Table of extinction coefficient at 193 nm, median optical transition energy and onset of strong absorption for crystals of four elements

For 12 crystals of four elements we calculated the extinction coefficient at 193 nm, median optical transition energy and onset of strong absorption with r2SCAN (shifted to the evGW0@r2SCAN gap), using VASP, and the results are collected in the following table.

```
crystal      structure  extinction coefficient at 193 nm  median optical transition energy (eV)  onset of absorption above 10 per μm (eV)
Sc2In2P3F3          C2                               1.7                                  4.591                                     2.436
ZrSnPb2O6       P4/mmm                               1.4                                  6.918                                     4.268
SrCaZr2O6       P4/mmm                               0.2                                 10.405                                     6.356
LaScAl2O6        P-3m1                               0.0                                 12.319                                     6.628
AlGa4In3As8         Pm                               2.9                                  4.575                                     2.591
Mg2GaAgS4        I-42m                               0.9                                  8.220                                     4.671
LaAl2BiO6        P-3m1                               0.8                                  9.716                                     5.371
AlGa4In3N8          Pm                               1.0                                  7.805                                     3.282
Ba2ZrHfO6       P4/mmm                               0.3                                 10.819                                     6.111
Sc2In2N3F3          C2                               1.4                                  7.104                                     3.777
LaYAl2O6         P-3m1                               0.1                                 12.117                                     6.458
ZrGe2SnO6       P4/mmm                               1.4                                  5.076                                     3.149
```

- The highest extinction coefficient at 193 nm belongs to AlGa4In3As8 (2.9). The lowest extinction coefficient at 193 nm belongs to LaScAl2O6 (0.0).
- On the whole, the median optical transition energy goes down as the extinction coefficient at 193 nm goes up: where the extinction coefficient at 193 nm is higher, the median optical transition energy tends to be lower.
- Ba2ZrHfO6 and SrCaZr2O6 go against this. Although Ba2ZrHfO6 has the higher extinction coefficient at 193 nm of the two, 0.3 against 0.2, its median optical transition energy is higher, 10.819 eV against 10.405 eV.